This table contains calculated values of the density, lattice parameter a and density of states near the Fermi level for 19 crystals of space group Pm-3m that contain carbon. The calculations were made with r2SCAN in GPAW 26.7.0.

| crystal | density (g/cm³) | a (Å) | DOS within 0.2 eV of the Fermi level (states/eV per atom) |
|---|---|---|---|
| Ta3InC | 13.71 | 4.33 | 1.277 |
| NbC | 6.28 | 4.37 | 1.007 |
| ZnNi3C | 8.06 | 3.74 | 0.780 |
| Ti3InC | 5.93 | 4.23 | 0.632 |
| CaC6 | 2.97 | 3.97 | 0.481 |
| Y3PbC | 6.84 | 4.90 | 0.449 |
| Ta3VC4 | 12.44 | 4.41 | 0.436 |
| Ta4CN3 | 15.00 | 4.42 | 0.408 |
| Ta3MoC4 | 13.04 | 4.44 | 0.400 |
| Ta3WC4 | 14.72 | 4.44 | 0.344 |
| TaNb3C4 | 9.42 | 4.47 | 0.332 |
| TiTa3C4 | 12.16 | 4.43 | 0.290 |
| HfTa3C4 | 13.98 | 4.50 | 0.272 |
| Zr3TaC4 | 8.37 | 4.64 | 0.177 |
| Hf3TaC4 | 13.09 | 4.59 | 0.162 |
| Lu3AlC | 8.91 | 4.72 | 0.121 |
| Zr3HfC4 | 8.04 | 4.69 | 0.105 |
| Sc3InC | 4.64 | 4.54 | 0.105 |
| Lu3InC | 10.08 | 4.75 | 0.092 |

The density of states near the Fermi level ranges from 0.092 states/eV per atom for Lu3InC to 1.277 states/eV per atom for Ta3InC. A tendency is seen for the lattice parameter a to be smaller in crystals whose density of states near the Fermi level is higher. An exception is Y3PbC: its density of states near the Fermi level is higher than that of HfTa3C4 (0.449 states/eV per atom against 0.272 states/eV per atom), yet its lattice parameter a is larger (4.90 Å against 4.50 Å).